Calculated minimum direct gaps for 16 crystals that contain yttrium (TPSS, VASP 6.6.1). The crystal structures used here come from relaxations done with PBEsol. Mean atomic masses were taken from the formulae and are not outputs of the runs.

\begin{tabular}{lrrr}
\hline
crystal & structure & minimum direct gap (eV) & mean atomic mass (u) \\
\hline
YSc2AlO6 & P-6m2 & 3.8 & 30 \\
YPO4 & P6\_222 & 5.9 & 31 \\
La2YScBe4O10 & P1 & 4.5 & 34 \\
LaYAl2O6 & I-42m & 3.7 & 38 \\
LaYAl2O6 & Fm-3m & 3.2 & 38 \\
LaYAl2O6 & Imm2 & 4.3 & 38 \\
Y2ScAlN4 & R-3m & 1.3 & 38 \\
YNbO4 & P-4m2 & 2.2 & 41 \\
YClO & P4/nmm & 5.0 & 47 \\
Y2HfGeO7 & Cm & 4.7 & 49 \\
Y3AlIn2N6 & P31m & 1.0 & 51 \\
KYCdN2 & P-4m2 & 1.3 & 54 \\
Ba2YNbO6 & P4/mmm & 2.2 & 55 \\
Lu2YAlO6 & I4/m & 2.9 & 56 \\
YInN2 & C2/m & 0.7 & 58 \\
Ba2YBiO6 & P4/mmm & 0.7 & 67 \\
\hline
\end{tabular}

There is a general tendency here for a larger minimum direct gap to go with a lower mean atomic mass. The trend fails for Y2HfGeO7 and LaYAl2O6 (Fm-3m). Although the minimum direct gap of Y2HfGeO7 is larger (4.7 eV, against 3.2 eV), its mean atomic mass is higher, at 49 u against 38 u. A further case: minimum direct gap is 5.0 eV for YClO and 3.8 eV for YSc2AlO6, so YClO has the larger minimum direct gap. Even so, the mean atomic mass of YClO (47 u) is higher than that of YSc2AlO6 (30 u). The 12 crystals that contain oxygen have a mean minimum direct gap of 3.6 eV, the others one of 1.1 eV.